**Computed minimum direct gap, density, formation energy and volume per atom of selected crystals that contain cadmium**

The table lists the minimum direct gap, density, formation energy and volume per atom of 16 crystals that contain cadmium, calculated with r2SCAN in the unnamed plane-wave code.

```
crystal	structure	minimum direct gap (eV)	density (g/cm³)	formation energy (eV/atom)	volume per atom (Å³)
Cd2Pb3Te3Se2	Cm	1.46	6.3	-0.47	36.799
HgCdTe2	Cm	0.17	6.7	-0.38	35.378
Zn3CdTe4	Pmm2	1.53	5.6	-0.56	30.123
MgCd2Se3	P3m1	1.47	4.8	-0.99	27.981
CdCu2SiTe3Se	Cm	0.66	5.7	-0.28	26.532
Cd3Hg2SeS4	I-4m2	0.50	6.0	-0.59	26.307
Cd2Sn2AsP3	C2	0.57	5.0	-0.18	26.188
TaGaCd2As4	Pmm2	0.46	6.2	-0.15	26.016
Zn2CdSe3	P6_3mc	1.36	5.4	-0.79	24.691
BeCd2Se3	Cc	1.78	5.4	-0.79	24.235
ZnCdHgS3	Imm2	1.05	5.6	-0.67	23.494
CdGeP2	I-42d	1.25	4.6	-0.17	22.460
CdZnS2	P-4m2	1.93	4.5	-0.89	22.313
Cd2Sb2O7	C2/m	2.16	5.6	-1.37	15.601
CdSO4	Pmn2_1	4.31	4.7	-1.54	12.245
Mg5Cd2O7	C2/m	3.15	5.2	-2.40	10.529
```

The minimum direct gap ranges from 0.17 eV for HgCdTe2 to 4.31 eV for CdSO4. A higher formation energy is mostly accompanied by a smaller minimum direct gap. For CdGeP2 and Cd3Hg2SeS4 the trend does not hold: CdGeP2 has the higher formation energy (-0.17 eV/atom, -0.59 eV/atom for Cd3Hg2SeS4), and its minimum direct gap of 1.25 eV is larger than the 0.50 eV of Cd3Hg2SeS4. Crystals that contain oxygen (3 in total) show a mean minimum direct gap of 3.21 eV, compared with 1.09 eV for the others.